### Crystals of space group R-3m that contain oxygen, calculated band gap and minimum optical phonon frequency

The following table contains calculated values of the band gap and minimum optical phonon frequency for 11 crystals of space group R-3m that contain oxygen. The calculations were carried out in VASP with PBE.

```
crystal   band gap (eV)  min. optical phonon at Γ (cm⁻¹)
Ti2O3              0.62                            50.85
Sr2SeO             2.00                            91.29
BaMgC2O6           4.06                           -91.11
NaBiO2             0.99                           -32.78
MgNiO2             1.19                           220.67
ScAgO2             2.13                            93.05
Hf2CO              0.00                           132.41
Na2Sn2O3           1.55                          -140.95
LaTaO4             2.63                          -158.98
CoAgO2             0.00                           -51.55
KScO2              3.63                           119.40
```

The values of the band gap and of the minimum optical phonon frequency show no evident relation to each other in this table. Measured band gaps are usually larger than those calculated with PBE. A negative entry in the phonon frequency table stands for an imaginary frequency. Where one occurs, the structure is regarded as not stable in this form.